**On the band gaps of crystals of space group P3m1 that contain sulfur**

Calculations with HSE06 in PySCF provide the band gaps of 9 crystals of space group P3m1 that contain sulfur, which are set out in the table below. The calculations start from crystal structures that had already been relaxed with PBE+D3(BJ). Unlike the other columns, the mean atomic mass is not calculated but simply follows from the formula of each crystal.

| crystal | mean atomic mass (u) | band gap (eV) |
|---|---|---|
| In2SeS | 85.17 | 1.11 |
| In4Te2SeS | 103.19 | 0.51 |
| TiSnS4 | 49.14 | 1.11 |
| In2TeS | 97.32 | 0.53 |
| AlGaTl2Se3S | 96.80 | 0.95 |
| Al4TeSe2S | 53.19 | 1.19 |
| SiSeS | 46.37 | 1.36 |
| ZrSnSe3S | 79.82 | 0.98 |
| W2TeS3 | 98.58 | 0.90 |

The mean atomic mass and the band gap tend to run in opposite directions here: a higher mean atomic mass usually goes together with a smaller band gap. An exception can be seen in In2SeS compared with ZrSnSe3S, since In2SeS has a higher mean atomic mass (85.17 u as opposed to 79.82 u) but a larger band gap (1.11 eV as opposed to 0.98 eV).

Although the mean atomic mass of In2TeS (97.32 u) is almost identical to that of W2TeS3 (98.58 u), the two differ markedly in band gap, with 0.53 eV against 0.90 eV. The 3 crystals that contain indium have a mean band gap of 0.72 eV, while the remaining ones have a mean of 1.08 eV. Calculations like these leave open whether all of the crystals can be produced, and a number of them have so far existed only on paper.